Using VASP and G0W0@r2SCAN, I worked out the band gaps of 9 crystals of three elements. The results are gathered in the table. The structures themselves come from an earlier relaxation with r2SCAN. I include the mean atomic mass for reference. It depends only on the formula.

```
crystal            band gap (eV)  mean atomic mass (u)
GeSn3O8 (Pmmm)             2.890                  46.4
Si4SnC5 (P3m1)             1.578                  29.1
B2AsP (Cm)                 1.738                  31.9
AlB2N3 (Imm2)              4.643                  15.1
Ag3AsSe4 (Pmn2_1)          0.802                  89.3
AlInAs2 (P3m1)             1.510                  72.9
BeSnSb2 (I-42d)            0.555                  92.8
Hf3GeO8 (Pmmm)             3.545                  61.3
BeGeAs2 (I-42d)            1.380                  57.9
```

If I sort the table by band gap, AlB2N3 comes out on top at 4.643 eV and BeSnSb2 at the bottom at 0.555 eV. I see a general tendency for the band gap to be smaller when the mean atomic mass is higher. It is a tendency, not a law. The rule does not hold for Hf3GeO8 compared with Si4SnC5. Its mean atomic mass is higher (61.3 u versus 29.1 u), but its band gap is larger (3.545 eV versus 1.578 eV). The 4 crystals that contain arsenic average 1.357 eV in band gap. The remaining ones average 2.642 eV.